Computed elastic constant C12, Debye temperature and elastic constant C13 in crystals of space group P6_3/mmc

Using UPET with PET-OMAD-S, I calculated the elastic constant C12, Debye temperature and elastic constant C13 of 6 crystals of space group P6_3/mmc, as listed below.

| crystal | C12 (GPa) | elastic Debye temperature (K) | C13 (GPa) |
|---|---|---|---|
| Ti3Al3C5 | 154.8 | 901.1 | 92 |
| KNbO2 | 105.1 | 571.7 | 50 |
| SiGe3C2 | 60.4 | 445.4 | 43 |
| KNbS2 | 60.7 | 382.5 | 37 |
| Ti2Sn | 120.2 | 360.5 | 28 |
| ScInS2 | 28.5 | 316.9 | 32 |

Of all the crystals in the table, Ti3Al3C5 came out with the highest Debye temperature, 901.1 K, while ScInS2 came out with the lowest Debye temperature, 316.9 K. There was a general tendency for a higher Debye temperature to go with a higher elastic constant C13. This did not hold for Ti2Sn compared with ScInS2. With a higher Debye temperature of 360.5 K against 316.9 K, Ti2Sn still had a lower elastic constant C13, 28 GPa against 32 GPa.